**Overview of gap between filled and empty levels and change in volume per atom in strontium-doped crystals that contain oxygen**

Below are the gap between filled and empty levels and change in volume per atom of 10 strontium-doped crystals that contain oxygen. All values were calculated with PBE using VASP.

```
crystal,crystal structure,defect,gap between filled and empty levels (eV),change in volume (%)
ScGaIn2O6,R3,"Sr-doped, cell of 40 atoms",0.000,2.36
BaWO4,I4_1/a,"Sr-doped, cell of 24 atoms",4.552,-3.21
LuTaO4,C2/c,"Sr-doped, cell of 24 atoms",0.000,4.51
LuY2ScO6,P3m1,"Sr-doped, cell of 40 atoms",0.000,1.98
Ba2ZrHfO6,Fm-3m,"Sr-doped, cell of 40 atoms",3.325,-0.54
Ba3Zr2HfO9,P-3m1,"Sr-doped, cell of 30 atoms",3.304,-0.63
BaO,rock salt,"Sr-doped, cell of 32 atoms",2.130,-1.16
LaYScAlO6,R3,"Sr-doped, cell of 40 atoms",0.000,0.17
Na2AlInSi4O12,C2,"Sr-doped, cell of 40 atoms",0.000,3.26
BaO2,I4/mmm,"Sr-doped, cell of 24 atoms",2.391,-1.70
```

A mean gap between filled and empty levels of 3.140 eV is found for the 5 crystals that contain barium, against 0.000 eV for the others. The table shows a tendency for a larger gap between filled and empty levels to go along with a smaller change in volume per atom. One exception is Sr-doped Ba2ZrHfO6: its gap between filled and empty levels is larger than that of Sr-doped BaO (3.325 eV against 2.130 eV), yet its change in volume per atom is larger (-0.54 % against -1.16 %).